The table below lists the effective hole mass and formation energy of 9 crystals of four elements, all calculated with r2SCAN in VASP 6.6.1.

```
crystal,structure,hole mass (mₑ),formation energy (eV/atom)
GaIn3Cd2S8,C2,0.57,-0.7592
LaAl2BiO6,P-3m1,1.96,-2.7404
CaLaAlO4,I4mm,1.39,-3.5349
ZrSnPb2O6,Amm2,0.68,-2.1859
TaBi2PO8,P2/c,1.21,-2.1869
ZnHgSeS,R3m,0.17,-0.5353
CsRbPt3S4,Cmcm,1.24,-0.8803
CsLiSn4Cl10,I422,1.54,-1.3470
Ti4CoIr3Sb4,P-43m,0.58,-0.8768
```

In most cases, a crystal with a larger effective hole mass has a lower formation energy. Against this trend, CsRbPt3S4 has a larger effective hole mass than ZrSnPb2O6 (1.24 mₑ and 0.68 mₑ), but a formation energy that is higher, -0.8803 eV/atom as opposed to -2.1859 eV/atom. Of all the entries, LaAl2BiO6 reaches the largest effective hole mass and ZnHgSeS the smallest effective hole mass, at 1.96 mₑ and 0.17 mₑ respectively.